Using Quantum ESPRESSO and PBEsol, I worked out the formation energy and band gap of 9 crystals that contain zinc. The results are gathered in the table. The mean atomic mass in the table follows from the formula alone, not from any calculation.

```
crystal	formation energy (eV/atom)	mean atomic mass (u)	band gap (eV)
ZrHf3Zn4O12 (R3)	-2.687	54.0	3.603
MgZnO2 (F-43m)	-2.061	30.4	1.689
MgZn6O7 (R3m)	-1.635	37.8	0.809
Y6ZnSiN8 (Pm)	-1.381	46.2	1.263
YZnPt (I4mm)	-0.749	116.5	0.000
MgZnC2N4 (I2_12_12_1)	-0.349	21.2	3.686
Mn3ZnAl5Cu3 (P4mm)	-0.203	46.3	0.000
Zn3Ag3Au2 (P4mm)	-0.118	114.2	0.000
ZnCrSi (C2)	0.034	48.5	0.000
```

I see a general tendency for the band gap to be smaller when the formation energy is higher. It is a tendency, not a law. MgZnC2N4 and MgZn6O7 break the pattern. With −0.349 eV/atom, MgZnC2N4 has the higher formation energy (against −1.635 eV/atom for MgZn6O7), while its band gap of 3.686 eV is larger than the 0.809 eV of MgZn6O7.